### Crystals that contain germanium and their calculated density, shear modulus, Poisson's ratio and Debye temperature

The following table gives density, shear modulus, Poisson's ratio and Debye temperature for 8 crystals that contain germanium. The values were obtained from PET-OMAD-S calculations performed with UPET.

| crystal | density (g/cm³) | shear modulus (GPa) | Poisson's ratio | elastic Debye temperature (K) |
|---|---|---|---|---|
| Si2GeSnC2 (Cm) | 4.971 | 72.0 | 0.266 | 509 |
| Si2Ge3Sn (I-4m2) | 4.637 | 31.6 | 0.289 | 302 |
| Si4GeSn3 (Pm-3m) | 5.429 | 29.2 | 0.323 | 282 |
| Si3GeC2 (C222_1) | 3.784 | 112.6 | 0.197 | 758 |
| Si10GeC (Cm) | 2.745 | 56.0 | 0.253 | 566 |
| HfSi2Ge3 (Cm) | 6.298 | 27.7 | 0.323 | 258 |
| Ta12Si2GeSn (Fm-3) | 14.890 | 82.7 | 0.308 | 306 |
| Si2Ge2PbC (Cm) | 6.019 | 24.6 | 0.352 | 252 |

A higher Poisson's ratio is, for the most part, accompanied by a higher density. The tendency does not hold for Si2Ge2PbC compared with Ta12Si2GeSn. Although the Poisson's ratio of Si2Ge2PbC is higher, 0.352 as opposed to 0.308, its density of 6.019 g/cm³ is lower than the 14.890 g/cm³ of Ta12Si2GeSn.